Crystals of three elements: calculated volume per atom, net spin moment per atom and formation energy

This table gives volume per atom, net spin moment per atom and formation energy for 8 crystals of three elements. The values are not measured. They were calculated with PBE+U, using VASP. The column with the mean atomic mass was not calculated. It is obtained from the formula of each crystal.

```
crystal,volume per atom (Å³),mean atomic mass (u),net moment per atom (μB),formation energy (eV/atom)
Gd2Zr3Ir3 (P6_3/mcm),21.23,146,1.8,-0.575
Eu2Pd5Ge4 (Cmce),20.30,102,1.3,-0.681
Gd3Ni6Ge2 (Im-3m),16.01,88,1.9,-0.523
GdAsO3 (P2_1/c),14.81,56,1.4,-2.769
Ba2VO4 (P2_1/c),17.97,56,0.1,-2.970
Ba4Cr3O10 (I4/mmm),13.78,51,0.4,-2.589
ZnNi4O7 (C2/c),12.32,34,0.0,-0.899
CaCo2O3 (Pmmn),13.25,34,0.0,-1.856
```

Among these crystals, the volume per atom ranges from 12.32 Å³ for ZnNi4O7 to 21.23 Å³ for Gd2Zr3Ir3. The volume per atom and the mean atomic mass tend to rise together: a larger volume per atom usually goes with a higher mean atomic mass. The tendency does not hold for Ba2VO4 and Gd3Ni6Ge2. For Ba2VO4, the volume per atom is 17.97 Å³ and the mean atomic mass is 56 u. For Gd3Ni6Ge2, they are 16.01 Å³ and 88 u. So Ba2VO4 has the larger volume per atom but the lower mean atomic mass. Split the table in two groups. The 5 crystals that contain oxygen have a mean volume per atom of 14.43 Å³, and all others have a mean of 19.18 Å³.